### Comparing density, minimum direct gap and formation energy across crystals of space group C2/m

Below, the table shows the density, minimum direct gap and formation energy of 8 crystals of space group C2/m, as we calculate them with PBEsol in the unnamed code.

```
crystal,density (g/cm³),minimum direct gap (eV),formation energy (eV/atom)
CsNa3S2,2.59,1.957,-1.0291
Mg5Cd2O7,5.16,2.401,-2.2123
Y2InCu3O6,5.47,1.910,-1.9688
Y2O3,5.56,4.193,-3.6253
In2Ge2O7,5.65,1.994,-1.6813
Na2HfZnO4,6.38,3.236,-2.2946
Lu2Pb2O7,8.00,1.116,-1.9973
Ce3HfO8,8.05,2.020,-3.4697
```

Crystals with a larger minimum direct gap tend to have a lower formation energy. Compared with Lu2Pb2O7, CsNa3S2 goes against the trend. It has a larger minimum direct gap, 1.957 eV instead of 1.116 eV, and still its formation energy of -1.0291 eV/atom is higher than the -1.9973 eV/atom of Lu2Pb2O7. The largest minimum direct gap we find is that of Y2O3, 4.193 eV, and the smallest minimum direct gap is that of Lu2Pb2O7, 1.116 eV.